For 10 crystals that contain beryllium, volume per atom and density were computed. The method was PBE, and the program was the unnamed code. The table shows the results. The mean atomic mass comes from the formula, not from the calculations.

```
crystal,structure,volume per atom (Å³),mean atomic mass (u),density (g/cm³)
BeH2,P4mm,6.80,3.68,0.9
TiBe3AlB4,P6/mmm,15.35,16.13,1.7
BeGe2,P4_2/mmc,29.75,51.42,2.9
MgBe2SeS2,P-6m2,16.12,30.90,3.2
BeCd2Te3,P4/mmm,43.42,102.77,3.9
Be2NiH,P4/mmm,8.17,19.43,3.9
ZnBe3Te4,P-4m2,24.31,75.35,5.1
ZnBe2Te3,I-4m2,24.85,77.70,5.2
BeAs3,Cu3Au type,17.31,58.44,5.6
BeTe,I4/mmm,19.22,68.31,5.9
```

The volume per atom is largest for BeCd2Te3 (43.42 Å³) and smallest for BeH2 (6.80 Å³). Where the volume per atom is larger, the mean atomic mass is mostly higher too. Compare BeGe2 and ZnBe3Te4. For BeGe2, the volume per atom is 29.75 Å³, for ZnBe3Te4 it is 24.31 Å³. So the volume per atom of BeGe2 is larger. But the mean atomic mass of BeGe2, 51.42 u, is lower than that of ZnBe3Te4, 75.35 u. The crystals that contain tellurium number 4. Their volume per atom is 27.95 Å³ on average, against 15.58 Å³ for the others.